## Crystals of space group P6/mmm that contain germanium: calculated transverse speed of sound and lattice parameter a

Here we look at 6 crystals of space group P6/mmm that contain germanium. Their transverse speed of sound and lattice parameter a, as listed below, are results of calculations with PET-OMat-S, performed in UPET.

| crystal | transverse speed of sound (km/s) | a (Å) |
|---|---|---|
| LaPd2Ge3 | 1.545 | 5.560 |
| HfMn6Ge2Sn4 | 2.878 | 5.291 |
| Fe3Ge2Pb | 2.617 | 5.274 |
| VCo6Ge6 | 3.361 | 5.013 |
| YCo6Ge6 | 3.217 | 5.100 |
| FeNiGe2 | 2.982 | 4.986 |

Of the crystals in the table, VCo6Ge6 has the highest transverse speed of sound, 3.361 km/s, and LaPd2Ge3 has the lowest, 1.545 km/s. When we compare lattice parameter a and transverse speed of sound, we find that they tend to move in opposite directions: a larger lattice parameter a mostly goes with a lower transverse speed of sound. The trend does not hold for HfMn6Ge2Sn4 and Fe3Ge2Pb. Although the lattice parameter a of HfMn6Ge2Sn4 is larger (5.291 Å compared with 5.274 Å), its transverse speed of sound of 2.878 km/s is higher than the 2.617 km/s of Fe3Ge2Pb.